### Table of mean nearest-neighbour distance and density for crystals that contain silicon

This table contains 11 crystals that contain silicon with their mean nearest-neighbour distance and density, calculated with Tersoff in LAMMPS.

| crystal | structure | mean nearest-neighbour distance (Å) | density (g/cm³) |
|---|---|---|---|
| SiO2 | Cc | 1.6358 | 2.1 |
| SiO2 | P6_422 | 1.6379 | 2.3 |
| SiO2 | P6_322 | 1.6383 | 2.0 |
| SiC | Amm2 | 1.7787 | 3.1 |
| Si7C | R3 | 2.0708 | 2.8 |
| Si13Ge3 | Pm | 2.3593 | 3.0 |
| Si4Ge | Cm | 2.3605 | 3.0 |
| SiGe | P6_3/mmc | 2.3758 | 3.9 |
| SiGe | P6_3mc | 2.3907 | 3.9 |
| SiGe2 | Imma | 2.4042 | 4.4 |
| SiGe3 | P6_3mc | 2.4122 | 4.7 |

- Of all entries, SiGe3 has the highest density, at 4.7 g/cm³, and SiO2 (P6_322) the lowest, at 2.0 g/cm³.
- Crystals with a larger mean nearest-neighbour distance tend to have a higher density.
- Si13Ge3 and SiC do not follow this tendency. The mean nearest-neighbour distance of Si13Ge3 is larger (2.3593 Å vs. 1.7787 Å), yet its density is lower than that of SiC (3.0 g/cm³ vs. 3.1 g/cm³).
- Crystals that contain oxygen (3 entries) have a mean density of 2.1 g/cm³, the others one of 3.6 g/cm³.